Calculations with PBE+D4 in CP2K 2026.2 gave the band gap and ionisation energy of 7 films with (11-20) faces. The table shows the results. The geometries come from an earlier relaxation with LDA.

| crystal | crystal structure | film | band gap (eV) | ionisation energy (eV) |
|---|---|---|---|---|
| AlGaBiAs(11-20) | R3m | 10.5 Å | 0.3 | 4.43 |
| InN(11-20) | wurtzite | 7.0 Å | 0.6 | 5.31 |
| GaSb(11-20) | – | 8 Å, Sb at the surface | 1.0 | 4.68 |
| Ga2SbAs(11-20) | – | 8 Å, As at the surface | 1.2 | 4.88 |
| Ga2SbP(11-20) | – | 8 Å, P at the surface | 1.4 | 5.23 |
| Al2AsP(11-20) | P3m1 | 9.8 Å | 1.7 | 5.62 |
| Na2BrCl(11-20) | R-3m | 8.0 Å | 4.0 | 6.11 |

There is a trend between the ionisation energy and the band gap. Crystals with a higher ionisation energy mostly show a larger band gap. InN(11-20) and Ga2SbAs(11-20) break the pattern. The ionisation energy is 5.31 eV for InN(11-20) and 4.88 eV for Ga2SbAs(11-20). The band gap is 0.6 eV for InN(11-20) and 1.2 eV for Ga2SbAs(11-20), so that of InN(11-20) is smaller. A mean band gap of 1.0 eV holds for the 4 crystals that contain gallium. The other crystals have a mean band gap of 2.1 eV.